Computed formation energy, density and volume per atom for a set of crystals that contain nickel

Using VASP 6.6.1 with PBEsol, I calculated the formation energy, density and volume per atom of 11 crystals that contain nickel, and these are the values. The mean atomic mass is not a calculated result but follows from the formula.

| crystal | structure | formation energy (eV/atom) | density (g/cm³) | volume per atom (Å³) | mean atomic mass (u) |
|---|---|---|---|---|---|
| Hf2Ni | antifluorite | -0.008 | 12.04 | 19.11 | 138.56 |
| Zr2Ni | I4/mcm | -0.350 | 7.54 | 17.70 | 80.38 |
| Ni3Sb2PBr | C2 | -0.181 | 7.34 | 17.13 | 75.78 |
| LaNi2Si | R-3m | -0.687 | 6.98 | 16.92 | 71.10 |
| Al5NiCu2 | Pmm2 | -0.173 | 4.86 | 13.71 | 40.09 |
| HfNi4Sn | F-43m | -0.430 | 11.19 | 13.16 | 88.66 |
| Ni3Cu3Sn2 | Pmm2 | -0.124 | 9.62 | 13.04 | 75.52 |
| Ni3RhRu | Cm | 0.049 | 10.86 | 11.62 | 76.01 |
| MnCo5NiPt | Immm | 0.027 | 11.14 | 11.24 | 75.42 |
| Fe3NiP4 | Pm | -0.716 | 6.51 | 11.16 | 43.77 |
| Co2Ni2SiGe | Pm | -0.439 | 8.57 | 10.84 | 55.99 |

Of all entries, Hf2Ni shows the highest density, at 12.04 g/cm³, while the lowest density belongs to Al5NiCu2, at 4.86 g/cm³. Broadly, the mean atomic mass rises with the density across the table, though not in every case. This does not hold for MnCo5NiPt and Zr2Ni. With 11.14 g/cm³ against 7.54 g/cm³, MnCo5NiPt has the higher density, yet its mean atomic mass is lower: 75.42 u against 80.38 u. I find Zr2Ni less dense than MnCo5NiPt, although its atoms are heavier. The explanation is the volume per atom, which is 17.70 Å³ for Zr2Ni and 11.24 Å³ for MnCo5NiPt.